The table summarizes rev-vdW-DF2 results from CP2K 2026.2 for the mean nearest-neighbour distance, longitudinal speed of sound and transverse speed of sound of 8 crystals of two elements.

```
crystal    structure  mean nearest-neighbour distance (Å)  longitudinal speed of sound (km/s)  transverse speed of sound (km/s)
BaTe       rock salt                                3.518                               3.271                              1.87
PbS        rock salt                                3.014                               3.582                              2.04
ZnTe     zinc blende                                2.677                               3.659                              1.96
LiCl     zinc blende                                2.374                               4.552                              2.19
InN        rock salt                                2.359                               5.943                              3.45
MgAl            R-3m                                3.002                               6.081                              3.34
GaN        rock salt                                2.138                               7.494                              4.50
NbN        rock salt                                2.212                               7.686                              3.94
```

There is a general trend for the transverse speed of sound to be lower where the mean nearest-neighbour distance is larger. PbS does not fit this tendency: its mean nearest-neighbour distance is larger than that of ZnTe (3.014 Å against 2.677 Å), yet its transverse speed of sound is higher (2.04 km/s against 1.96 km/s). PbS and MgAl have nearly the same mean nearest-neighbour distance (3.014 Å and 3.002 Å), yet their transverse speed of sound values differ clearly, at 2.04 km/s and 3.34 km/s. The mean nearest-neighbour distance spans from 2.138 Å for GaN up to 3.518 Å for BaTe.